This table holds shear modulus, Poisson's ratio and bulk modulus for 12 elemental crystals. The values come from PET-OMat-S calculations in UPET.

```
crystal  structure  shear modulus (GPa)  Poisson's ratio  bulk modulus (GPa)
Li             fcc                 6.27             0.32                  15
Sn          I4/mmm                 7.35             0.43                  49
Ca             fcc                 8.40             0.29                  17
Mg             fcc                12.10             0.31                  28
Mg        P6_3/mmc                16.64             0.26                  29
Ag             hcp                24.65             0.37                  87
Sb           Pm-3m                27.89             0.21                  38
Zr          P6/mmm                43.01             0.30                  96
Hf          P6/mmm                51.94             0.27                  96
Hf             hcp                58.41             0.27                 106
Rh           Fd-3m                72.03             0.35                 214
Ir             hcp               121.64             0.34                 335
```

Bulk modulus and Poisson's ratio show no clear relation in this table. Sn has the highest Poisson's ratio in the table (0.43), and Sb has the lowest (0.21).